9 crystals that contain silicon with their density of states near the Fermi level, volume per atom and density, calculated with SCAN in VASP. Mean atomic mass: from the formula, not from the calculations.

```
crystal     structure  mean atomic mass (u)  DOS within 0.2 eV of the Fermi level (states/eV per atom)  volume per atom (Å³)  density (g/cm³)
Ni3PdSi3Ge         Pm                 54.92                                                       0.25                  12.8              7.1
Ru3Si2          P-3m1                 71.88                                                       0.97                  13.6              8.8
CoNiRuSi6        I4mm                 43.02                                                       0.30                  13.3              5.4
ZrTiTaSi6          P2                 54.28                                                       0.28                  14.9              6.0
SiSn2C5           R3m                 40.70                                                       0.06                  12.5              5.4
Si3C            P-3m1                 24.07                                                       0.15                  14.7              2.7
NiSi            P2_13                 43.39                                                       0.31                  11.0              6.5
HfVSi2           Pmmm                 71.40                                                       0.60                  15.0              7.9
SiH2Se         P4/mmm                 27.27                                                       0.29                  13.4              3.4
```

Density of states near the Fermi level ranges from 0.06 states/eV per atom for SiSn2C5 to 0.97 states/eV per atom for Ru3Si2. Density of states near the Fermi level and density tend to rise together in this table. For CoNiRuSi6 the density of states near the Fermi level is higher than for Ni3PdSi3Ge (0.30 states/eV per atom, 0.25 states/eV per atom), but the density is lower (5.4 g/cm³, 7.1 g/cm³).